Below are 10 crystals of three elements with their densities of states near the Fermi level. We computed them with r2SCAN, using GPAW. Unlike the other columns, the mean atomic mass follows directly from the formula.

| crystal | structure | mean atomic mass (u) | DOS within 0.2 eV of the Fermi level (states/eV per atom) |
|---|---|---|---|
| Ba2CuO3 | Immm | 64.4 | 0.12 |
| Ti2CdC | P6_3/mmc | 55.0 | 0.50 |
| Al4CoNi3 | Pmmm | 42.9 | 0.46 |
| LaFeGe3 | I4mm | 82.5 | 0.48 |
| TiNbCo6 | P4/mmm | 61.8 | 0.78 |
| TaSi4C5 | P3m1 | 35.3 | 0.26 |
| GeSn6C | Cm | 99.6 | 0.18 |
| Si3Ge4C | Cm | 48.3 | 0.09 |
| V2RuMo | Heusler | 74.7 | 0.44 |
| In2Pd3Bi2 | C2/m | 138.1 | 0.41 |

There is no clear trend between density of states near the Fermi level and mean atomic mass among these crystals. Of the crystals, 4 contain carbon. Their mean density of states near the Fermi level is 0.26 states/eV per atom, against 0.45 states/eV per atom for the others. In density of states near the Fermi level, Si3Ge4C sits at the bottom with 0.09 states/eV per atom. TiNbCo6 sits at the top with 0.78 states/eV per atom.